The density, mean nearest-neighbour distance and minimum direct gap of 13 crystals that contain oxygen were calculated with vdW-DF-C09, using SIESTA, and are collected in the table.

```
crystal	density (g/cm³)	mean nearest-neighbour distance (Å)	minimum direct gap (eV)
Lu2O3 (P-3m1)	10.5	2.22	3.8
Lu2GaInO6 (P-3m1)	7.7	2.15	1.0
SrHfO3 (cubic perovskite)	7.5	2.22	4.0
WO3 (P4/ncc)	7.3	1.84	1.1
CaZrSnPbO6 (F-43m)	6.6	2.22	3.1
CdTiO3 (I4/mcm)	6.3	2.02	1.9
AlGaIn2O6 (P-6m2)	6.1	1.98	1.9
Sr2TiSnO6 (P4/mmm)	5.7	2.13	2.4
TiO2 (Pbcn)	4.3	1.87	2.7
CaTiO3 (I4/mcm)	4.1	2.04	2.4
Si3CO8 (C2/m)	4.0	1.67	2.7
MgTiO3 (P4mm)	3.3	1.89	3.2
NaClO3 (P2_1/m)	2.6	1.72	4.7
```

The density of Lu2O3, 10.5 g/cm³, is the highest density in the set. At the other end lies NaClO3, with 2.6 g/cm³. A larger mean nearest-neighbour distance generally goes with a higher density in this set. CaTiO3 and WO3 depart from this tendency. CaTiO3 has the larger mean nearest-neighbour distance (2.04 Å against 1.84 Å), yet its density (4.1 g/cm³) is lower than that of WO3 (7.3 g/cm³).